# Results for crystals that contain bromine: density, effective electron mass and band gap

This table collects calculated values of density, effective electron mass and band gap for 9 crystals that contain bromine. The calculations used r2SCAN as implemented in VASP.

| crystal | structure | density (g/cm³) | electron mass (mₑ) | band gap (eV) |
|---|---|---|---|---|
| RbBrO3 | R3m | 3.96 | 0.7 | 4.268 |
| CsCaIBr2 | P4/mmm | 3.76 | 0.7 | 4.809 |
| Cs2SnBr2Cl4 | I4/mmm | 3.78 | 0.5 | 2.528 |
| CaLiBr3 | cubic perovskite | 2.65 | 0.5 | 3.695 |
| Li3YBr6 | Fm-3m | 3.11 | 0.5 | 3.686 |
| K3LaBr6 | Fm-3m | 2.83 | 0.5 | 4.476 |
| Cs2CdPbBr5Cl | Pmmm | 4.53 | 0.4 | 1.159 |
| Zn6P3I2Br | P31m | 4.43 | 0.2 | 0.920 |
| CsPbBrCl2 | P4/mmm | 4.25 | 0.2 | 2.142 |

Where the effective electron mass is larger, the band gap is usually larger too. Compare RbBrO3 with K3LaBr6. The effective electron mass is 0.7 mₑ for RbBrO3 and 0.5 mₑ for K3LaBr6. The band gap, however, is 4.268 eV for RbBrO3 and 4.476 eV for K3LaBr6, so it is smaller for RbBrO3. A mean band gap of 1.943 eV holds for the 3 crystals that contain chlorine. The rest have a mean of 3.642 eV. At 4.809 eV, the band gap of CsCaIBr2 is the largest in the table. At the other end stands Zn6P3I2Br, with 0.920 eV.